Calculated maximum atomic spin moments for crystals that contain fluorine

The following 11 crystals that contain fluorine were calculated with r2SCAN. The program was VASP. The table shows their maximum atomic spin moments. Each structure had first been relaxed with a different method, PBE+U. Unlike the other columns, the mean atomic mass requires no calculation. The formula determines it.

\begin{tabular}{lrrr}
\hline
crystal & structure & mean atomic mass (u) & max. spin moment of an atom (μB) \\
\hline
CrFeAg2F7 & Imma & 41.5 & 3.8 \\
RbCrF4 & P4/mbm & 35.6 & 2.9 \\
CsZnCoF6 & Imma & 41.2 & 3.2 \\
Mn3Al4O6F6 & I-43m & 25.4 & 4.5 \\
MgFeAgF6 & P321 & 33.6 & 4.3 \\
NaTl2FeF6 & Fm-3m & 60.2 & 4.3 \\
K2Co2F7 & C2 & 29.9 & 3.2 \\
Mn2CoF9 & P-3m1 & 28.3 & 3.8 \\
Rb3NaNi2F8 & P-3m1 & 39.2 & 1.7 \\
Rb2MnNiF6 & R3m & 39.9 & 4.6 \\
Cs2KMnF7 & P4/mbm & 44.8 & 2.8 \\
\hline
\end{tabular}

At the top of the range lies Rb2MnNiF6, with a maximum atomic spin moment of 4.6 μB. At the bottom lies Rb3NaNi2F8, with 1.7 μB. Here the maximum atomic spin moment does not follow the mean atomic mass in any clear way.